Values of surface energy, mean nearest-neighbour distance and band gap for 10 films that contain silver. They were calculated in CP2K with LDA.

| crystal | crystal structure | film | surface energy (J/m²) | mean nearest-neighbour distance (Å) | band gap (eV) |
|---|---|---|---|---|---|
| Cu2AgSn(11-20) | P-6m2 | 4.1 Å | 1.1 | 2.47 | 0.000 |
| AgBr(11-20) | wurtzite | 8.7 Å | 0.1 | 2.58 | 1.547 |
| GaAgSe2(110) | I-42d | 6.3 Å | 0.4 | 2.40 | 1.256 |
| Ag2O(111) | Pn-3m | 8.1 Å | 0.7 | 2.03 | 0.544 |
| AlAgSe2(110) | I-42d | 10.4 Å | 0.5 | 2.40 | 1.677 |
| CdAg(110) | CsCl type | 9.4 Å | 1.0 | 2.86 | 0.000 |
| InAgSe2(110) | I-42d | 4.3 Å | 0.4 | 2.52 | 1.736 |
| TiAg(110) | P4/nmm | 4.1 Å | 1.9 | 2.70 | 0.000 |
| Ag3Sn(100) | Pmmn | 9.6 Å | 0.9 | 2.88 | 0.000 |
| CuAg2Sn(100) | Pmn2_1 | 4.6 Å | 1.0 | 2.71 | 0.000 |

Mean band gap: 1.556 eV for the 3 crystals that contain selenium, 0.299 eV for the rest. The band gap mostly runs against the surface energy. A higher surface energy tends to mean a smaller band gap. Compare AlAgSe2(110) with GaAgSe2(110). AlAgSe2(110) has the higher surface energy (0.5 J/m² against 0.4 J/m²), but its band gap is larger (1.677 eV against 1.256 eV).